## Table of maximum shift of a host atom, defect formation energy and outward shift of the neighbours for point defects in crystals that contain gold

This table gives calculated values of the maximum shift of a host atom, defect formation energy and outward shift of the neighbours for 19 point defects in crystals that contain gold. All values come from PBEsol calculations run in the unnamed code.

```
crystal      crystal structure                                                                  defect  max. shift of a host atom (Å)  defect formation energy (eV)  mean outward shift of neighbours (Å)
ThAl2Au2                P4/nmm                                            Th vacancy, cell of 29 atoms                            0.1                           4.1                                   0.0
Hf2Au                   I4/mmm  Hf vacancy, −0.75% biaxial strain in the (001) plane, cell of 26 atoms                            0.1                           3.4                                   0.0
KAuS                      Cmcm                                             S vacancy, cell of 23 atoms                            0.4                           2.3                                  -0.2
AuPd2                     Immm                                            Au vacancy, cell of 26 atoms                            0.1                           1.7                                   0.0
ThAu                      Cmcm   Th vacancy, +1.5% biaxial strain in the (001) plane, cell of 23 atoms                            0.2                           1.6                                   0.1
CuAu5Sn6                  C2/m                    Sn vacancy (next to 4 Au and 2 Cu), cell of 35 atoms                            0.1                           1.5                                   0.0
AuPt                    P4/mmm                                            Au vacancy, cell of 31 atoms                            0.1                           1.4                                  -0.1
Ba3Au2                     R-3                              Ba vacancy (4-fold site), cell of 29 atoms                            0.5                           1.3                                   0.3
RbAuIBr2                   P-1                              Br vacancy (4-fold site), cell of 29 atoms                            3.4                           1.3                                   0.2
SrGa2Au2                P4/nmm                              Au vacancy (4-fold site), cell of 29 atoms                            0.2                           1.2                                  -0.1
AuSn2                     Pbca                              Sn vacancy (site 1 of 2), cell of 23 atoms                            1.1                           1.2                                  -0.1
Ag3Au                   I4/mmm                              Ag vacancy (site 1 of 2), cell of 31 atoms                            0.1                           1.0                                   0.0
Ag2Au                       Cm                              Au vacancy (site 2 of 4), cell of 35 atoms                            0.0                           0.9                                   0.0
Ag2Au7                   P-31m                   Au vacancy (next to 2 Ag and 10 Au), cell of 26 atoms                            0.1                           0.7                                  -0.1
Na4AuPd3Pb4               C222                                     Pd-on-Na antisite, cell of 24 atoms                            0.7                           0.7                                  -0.1
AgAu3                     R-3m                              Au vacancy (site 1 of 4), cell of 31 atoms                            0.1                           0.5                                   0.0
CuAuSn2                  P-6m2                                     Cu-on-Au antisite, cell of 32 atoms                            0.1                           0.4                                  -0.1
AuPt7                    Fm-3m                     Au-on-Pt antisite (next to 12 Pt), cell of 32 atoms                            0.0                           0.3                                   0.0
Ni4CuAuSn2                R-3m        Ni vacancy (next to 1 Au, 3 Cu, 6 Ni and 4 Sn), cell of 31 atoms                            0.3                           0.1                                   0.0
```

If you sort the crystals by defect formation energy, the outward shift of the neighbours column shows no clear pattern.

In these calculations the defects are neutral, and the energies assume that atoms are exchanged with the pure elements.